**Calculated density of states near the Fermi level and volume per atom for crystals with the cubic perovskite structure**

I ran PBE calculations in GPAW for 12 crystals with the cubic perovskite structure and collected their density of states near the Fermi level and volume per atom in the table below. Mean atomic masses are taken from the formulas, not from the calculations.

```
crystal	DOS within 0.2 eV of the Fermi level (states/eV per atom)	mean atomic mass (u)	volume per atom (Å³)
CsTlI3	0.290	143.6	49.65
CsTlCl3	0.214	88.7	34.81
YFeTe3	1.370	105.5	27.46
FeBiTe3	1.017	129.5	27.37
ScFeTe3	1.530	96.7	26.80
CsTlF3	0.197	78.9	21.89
NaMoS3	0.564	43.0	21.31
YFeS3	0.823	48.2	18.64
BaBiO3	0.168	78.9	17.18
KBiO3	0.401	59.2	15.50
CaMoO3	0.370	36.8	12.34
CaVO3	0.328	27.8	11.08
```

Mean atomic mass and volume per atom broadly move together. Most crystals with a higher mean atomic mass also have a larger volume per atom. Not every crystal fits. Compared with CsTlCl3, FeBiTe3 has a higher mean atomic mass (129.5 u versus 88.7 u) but a smaller volume per atom (27.37 Å³ versus 34.81 Å³). BaBiO3 and NaMoS3 are a second exception: BaBiO3 has the higher mean atomic mass (78.9 u against 43.0 u), yet its volume per atom of 17.18 Å³ is smaller than the 21.31 Å³ of NaMoS3. The 3 crystals that contain thallium have a mean volume per atom of 35.45 Å³. For the others the mean is 19.74 Å³. I find the largest volume per atom for CsTlI3, 49.65 Å³, and the smallest volume per atom for CaVO3, 11.08 Å³.